So far, 10 crystals that contain phosphorus have been calculated with HSEsol in VASP 6.6.1, and their band gaps are listed in the table. The crystal structures used here had been relaxed beforehand with r2SCAN. The mean atomic mass is not a calculated result but follows from the formula.

| crystal | structure | mean atomic mass (u) | band gap (eV) |
|---|---|---|---|
| Ga2SbAs2P | Imm2 | 73.67 | 0.0 |
| CuAg3P4Se4 | Pm | 68.91 | 0.0 |
| Al4In2BiAs4P | P3m1 | 73.10 | 0.0 |
| Al3Ga6InSb2P12 | C2 | 51.22 | 0.0 |
| Al4P3N | Pm-3m | 26.86 | 0.0 |
| Ag3PTe4 | I-42m | 108.12 | 0.5 |
| GaIn5As3P3 | P3m1 | 80.13 | 0.7 |
| Na3P | P6_3/mmc | 24.99 | 1.1 |
| Ga5As3P2 | Imm2 | 63.53 | 1.8 |
| Al2Ga4As3P3 | P1 | 54.21 | 2.0 |

As far as this table goes, knowing the band gap says little about the mean atomic mass.

These calculations leave open whether all the crystals can be made, and some are known only on paper.